For 13 crystals that contain oxygen, the band gaps were calculated with PW91, using FLEUR. The results are given in the following table. Structural relaxation had been carried out earlier with PBE, not with the method of these calculations. The mean atomic mass requires no calculation of the kind described here. It is fixed by the formula.

| crystal | structure | mean atomic mass (u) | band gap (eV) |
|---|---|---|---|
| LaTlO3 | cubic perovskite | 78.3 | 0.000 |
| LuTaO4 | P-4m2 | 70.0 | 2.242 |
| Ba2SrHf3O9 | P-3m1 | 69.4 | 3.664 |
| Ba2RuSnO6 | P4/mmm | 59.0 | 0.000 |
| RuWO4 | Cmmm | 58.2 | 0.000 |
| WO3 | Cmcm | 58.0 | 1.547 |
| In2O3 | Ia-3 | 55.5 | 0.957 |
| Ba2SrZr3O9 | P4/mmm | 52.0 | 3.208 |
| W2MoO9 | Cmmm | 50.6 | 0.358 |
| LaAlO3 | P3m1 | 42.8 | 2.066 |
| LaYAl2O6 | R32 | 37.8 | 4.547 |
| ZrTi3O8 | C222 | 30.2 | 2.244 |
| VO2 | P4_2/mnm | 27.6 | 0.000 |

LuTaO4 and ZrTi3O8 have nearly the same band gap (2.242 eV and 2.244 eV) but clearly different values of mean atomic mass (70.0 u and 30.2 u). The values of the band gap and of the mean atomic mass appear unrelated in this table. As a rule, PW91 gives band gaps below the measured ones.